## Calculated density, volume per atom and band gap for crystals of space group I-4m2

We calculated density, volume per atom and band gap for 12 crystals of space group I-4m2 with r2SCAN in VASP 6.6.1, and the results are collected in the table below. Mean atomic mass is listed for reference only. It comes from the formula, not from the calculations.

```
crystal,density (g/cm³),volume per atom (Å³),mean atomic mass (u),band gap (eV)
MgHg2Te3,6.41,34.93,134.7,0.48
In2SnTe4,6.31,32.28,122.7,0.00
HfSnS4,4.65,25.32,70.9,1.13
Si2Ge3Sn,4.60,23.64,65.5,0.44
Ge4TeSeS2,5.26,22.15,70.2,0.00
AlIn2SbN2,6.11,18.40,67.7,0.00
LaNbGe2O8,5.49,12.74,42.1,2.85
Ge4SnC5,6.13,12.72,46.9,1.70
CdCo4O5,5.67,12.53,42.8,0.00
NbSi2C3,4.39,11.66,30.9,0.00
TiSiN,4.41,11.30,30.0,0.00
Hf2NbAlN4,10.35,10.69,66.6,0.00
```

- Sorting by volume per atom mostly sorts by mean atomic mass as well: crystals with a larger volume per atom generally show a higher mean atomic mass.
- LaNbGe2O8 and Hf2NbAlN4 are a case where it does not hold. LaNbGe2O8 has 12.74 Å³ for volume per atom and Hf2NbAlN4 has 10.69 Å³, yet the mean atomic mass of LaNbGe2O8 is lower, at 42.1 u against 66.6 u.
- Si2Ge3Sn and AlIn2SbN2 do not follow the trend either. The volume per atom of Si2Ge3Sn is larger (23.64 Å³ versus 18.40 Å³), while its mean atomic mass is lower (65.5 u versus 67.7 u for AlIn2SbN2).
- For volume per atom, the mean is 29.79 Å³ across the 3 crystals that contain tellurium and 15.44 Å³ across the others.
- For volume per atom, the range runs from 10.69 Å³ for Hf2NbAlN4 up to 34.93 Å³ for MgHg2Te3.

Keep in mind that these calculations cannot show whether all of these crystals can be made. Some of them exist only on paper.